Crystals with the half-Heusler structure: Debye temperature and mean nearest-neighbour distance

Listed: 15 crystals with the half-Heusler structure, with their Debye temperature and mean nearest-neighbour distance from SevenNet-0 calculations in SevenNet.

| crystal | elastic Debye temperature (K) | mean nearest-neighbour distance (Å) |
|---|---|---|
| LuHgSn | 69 | 2.964 |
| KInRh | 204 | 2.957 |
| ErAgSn | 167 | 2.912 |
| MgCuBi | 177 | 2.796 |
| LuNiSb | 234 | 2.715 |
| AlInPd | 171 | 2.691 |
| ZrNiSn | 248 | 2.668 |
| TiRhAs | 249 | 2.563 |
| ZrCoAs | 295 | 2.542 |
| NiGeAs | 203 | 2.518 |
| TiAlCu | 344 | 2.516 |
| HfCoSi | 330 | 2.500 |
| ZrCoP | 349 | 2.481 |
| MnNiAs | 270 | 2.416 |
| CoMoSi | 260 | 2.394 |

Of all entries, LuHgSn has the largest mean nearest-neighbour distance and CoMoSi the smallest: 2.964 Å and 2.394 Å. Debye temperature and mean nearest-neighbour distance mostly run opposite: a higher Debye temperature usually means a smaller mean nearest-neighbour distance. Counterexample: TiAlCu and CoMoSi. Debye temperature: 344 K and 260 K. Mean nearest-neighbour distance: 2.516 Å and 2.394 Å. So TiAlCu has the higher Debye temperature and yet the larger mean nearest-neighbour distance.